# Computed mean nearest-neighbour distance, elastic constant C44, density and elastic constant C12 of crystals of space group P4/mmm

The table lists the mean nearest-neighbour distance, elastic constant C44, density and elastic constant C12 of 10 crystals of space group P4/mmm. All values were calculated with PBEsol in VASP.

| crystal | mean nearest-neighbour distance (Å) | C44 (GPa) | density (g/cm³) | C12 (GPa) |
|---|---|---|---|---|
| Al2Ru | 2.5278 | 74.61 | 5.18 | 42.3 |
| HfVCN | 2.1405 | 173.11 | 10.16 | 192.2 |
| CdCu | 2.7193 | 71.05 | 9.46 | 98.5 |
| Ca2AsH | 2.5254 | 21.37 | 3.04 | 33.8 |
| Sn2SeS | 2.9268 | 18.18 | 5.77 | 62.9 |
| Pb4Te3Se | 3.1412 | 14.94 | 8.31 | 52.2 |
| Co2NiIr | 2.4834 | 167.20 | 13.40 | 182.7 |
| TaNbCo6 | 2.5335 | 184.49 | 11.30 | 199.3 |
| MgHgTe2 | 2.9815 | 17.09 | 7.48 | 46.2 |
| Ba2ScTaO6 | 2.1832 | 89.01 | 7.11 | 88.7 |

The table shows a trend. Where the elastic constant C12 is higher, the density is mostly higher. Sn2SeS is an exception. Its elastic constant C12 is higher than that of MgHgTe2 (62.9 GPa against 46.2 GPa). Yet its density is lower: 5.77 g/cm³ against 7.48 g/cm³. TaNbCo6 has the highest elastic constant C12 in the table, 199.3 GPa. Ca2AsH has the lowest elastic constant C12, 33.8 GPa.